Computed density and formation energy for crystals of three elements

For 9 crystals of three elements, the following table gives the density and formation energy as calculated with LDA in ABINIT. As a rule, volumes from LDA are slightly smaller than measured, so the densities it gives are slightly higher than measured.

```
crystal         structure  density (g/cm³)  formation energy (eV/atom)
TiSi3O8               R3m            1.977                     -3.1427
Si2GeO6              C222            2.920                     -2.7018
SrHfS3   cubic perovskite            5.226                     -1.8405
GaAlN2             Pmn2_1            4.886                     -1.3012
ZrCoSb       half-Heusler            8.465                     -0.8686
Ga5InN6              P3m1            6.494                     -0.6826
InAlN2              P-6m2            5.756                     -0.6216
NbGaPt       half-Heusler           11.255                     -0.6166
CuPtSb2             P-3m1           10.759                     -0.2499
```

No crystal here goes above the density of NbGaPt, which is 11.255 g/cm³, or below that of TiSi3O8, which is 1.977 g/cm³. A higher density mostly goes with a higher formation energy here, although the trend is not strict. ZrCoSb goes against this: its density is higher than that of InAlN2 (8.465 g/cm³ against 5.756 g/cm³), yet its formation energy is lower (-0.8686 eV/atom against -0.6216 eV/atom).